Density, mean nearest-neighbour distance and band gap of crystals of space group Amm2 that contain iodine

We calculated the density, mean nearest-neighbour distance and band gap of 9 crystals of space group Amm2 that contain iodine with rev-vdW-DF2 in VASP, and the results are listed below.

| crystal | density (g/cm³) | mean nearest-neighbour distance (Å) | band gap (eV) |
|---|---|---|---|
| HgAsI2N | 5.641 | 2.3033 | 1.05 |
| HgSbI2N | 5.968 | 2.3982 | 1.20 |
| Cu2ICl | 5.810 | 2.5079 | 0.00 |
| Ti2I3Cl3 | 4.028 | 2.5506 | 0.00 |
| HgPI2N | 5.270 | 2.2426 | 0.99 |
| In2IBr | 5.206 | 3.1310 | 1.15 |
| Co2I3Cl3 | 4.694 | 2.3882 | 0.54 |
| Pb2AsI | 7.758 | 2.9597 | 0.18 |
| In2ICl | 4.831 | 3.0173 | 1.02 |

- No crystal here goes above the mean nearest-neighbour distance of In2IBr, which is 3.1310 Å, or below that of HgPI2N, which is 2.2426 Å.
- Knowing the density of a crystal here tells you little about its mean nearest-neighbour distance.
- HgPI2N and In2IBr are almost twins in density (5.270 g/cm³ and 5.206 g/cm³) but not in mean nearest-neighbour distance, where they reach 2.2426 Å and 3.1310 Å.
- The series HgPI2N 2.2426 Å, HgAsI2N 2.3033 Å, HgSbI2N 2.3982 Å changes only one element, each time to the next one down the group, and the mean nearest-neighbour distance goes up every time.